Below are the band gap, effective electron mass and effective hole mass of 8 crystals that contain zirconium. They were calculated, not measured. The method was LDA (VWN), and the program was FLEUR MaX-R8.1. Before these calculations, all structures were relaxed with PBEsol. Mean atomic masses come from the formulas alone. No calculation was needed for them.

```
crystal       structure  mean atomic mass (u)  band gap (eV)  electron mass (mₑ)  hole mass (mₑ)
ZrPtGe     half-Heusler                119.64          1.253               1.126           0.385
Zr3Ge3N8           R-3m                 43.12          1.084               0.536           0.670
ZrSiC2              R3m                 35.83          0.926               0.489           0.751
Ba2ZrPbO6        P4/mmm                 66.91          0.550               0.206           0.867
ZrHf3O8            Amm2                 62.89          4.216               0.810           1.197
SrZrO3              R3m                 45.37          3.430               0.655           1.320
Zr3GeO8            C2/m                 39.52          2.172               0.629           2.098
ZrTeO4             Cmmm                 47.14          1.202               0.426           2.715
```

In most pairs of crystals, the one with the larger effective electron mass also has the larger band gap. Compare ZrPtGe with SrZrO3. ZrPtGe has the larger effective electron mass of the two, 1.126 mₑ against 0.655 mₑ. Its band gap is still smaller, 1.253 eV against 3.430 eV. This pair is an exception. The largest effective electron mass in the table belongs to ZrPtGe, with 1.126 mₑ. The smallest belongs to Ba2ZrPbO6, with 0.206 mₑ. Split the table into the 3 crystals that contain germanium and the others. The mean effective electron mass is 0.764 mₑ in the first group. It is 0.517 mₑ in the second.